# Minimum direct gap, electron affinity and ionisation energy of films that contain sulfur

The table below lists minimum direct gap, electron affinity and ionisation energy for 11 films that contain sulfur, calculated with LDA in Quantum ESPRESSO. Structures were not relaxed at this level but taken from a PBE relaxation.

```
crystal         crystal structure                    film  minimum direct gap (eV)  electron affinity (eV)  ionisation energy (eV)
PdPtS2(100)                     –   9 Å, S at the surface                     0.40                   5.587                    5.73
ZnCd2Te2S(010)                 Cm                   8.8 Å                     1.42                   4.319                    5.74
ZnBeTeS(11-20)                R3m                   7.8 Å                     1.96                   3.691                    5.55
Cd2TeS(11-20)                   –  8 Å, Te at the surface                     1.64                   4.227                    5.87
Li4SeS(11-20)                R-3m                   6.2 Å                     2.81                   2.645                    5.46
Zn2SeS(11-20)                P3m1                   7.9 Å                     2.16                   4.087                    6.25
Pb2SeS(11-20)                R-3m                   8.6 Å                     1.25                   3.805                    4.97
Cd2SeS(11-20)                 R3m                   4.3 Å                     1.85                   4.250                    6.10
ZnS2(001)                    Pa-3                  12.0 Å                     1.71                   4.165                    5.37
AgGaS2(110)                 I-42d                   8.2 Å                     1.53                   4.737                    6.19
Ba2SO(11-20)                 P3m1                   4.6 Å                     2.14                   1.945                    4.04
```

Electron affinity ranges from 1.945 eV for Ba2SO(11-20) to 5.587 eV for PdPtS2(100). There is an inverse tendency between electron affinity and minimum direct gap. Where the electron affinity is larger, the minimum direct gap is mostly smaller. Cd2SeS(11-20) goes against this: its electron affinity is larger than that of Pb2SeS(11-20) (4.250 eV against 3.805 eV), yet its minimum direct gap is larger (1.85 eV against 1.25 eV).